The table lists the work function and surface energy of 7 films with (100) faces that contain palladium, calculated with PBE in Quantum ESPRESSO.

```
crystal	crystal structure	film	work function (eV)	surface energy (J/m²)
SrPd2As2(100)	I4/mmm	6.7 Å	3.886	0.754
CaPd2Ge2(100)	I4/mmm	6.5 Å	3.938	0.953
ZnAl4Pd(100)	I422	9.3 Å	4.058	0.994
Sr2PdO3(100)	Immm	5.4 Å	3.347	1.359
CoNiPd(100)	I4mm	5.3 Å	4.564	1.900
NbPd3(100)	I4/mmm	5.9 Å	4.551	2.080
PdIr2(100)	I4/mmm	6.9 Å	4.823	2.463
```

In general, a higher surface energy went together with a larger work function, although not in every case. One deviation concerned Sr2PdO3(100) and CaPd2Ge2(100). Although Sr2PdO3(100) had the higher surface energy, with 1.359 J/m² against 0.953 J/m², its work function (3.347 eV) was smaller than that of CaPd2Ge2(100) (3.938 eV).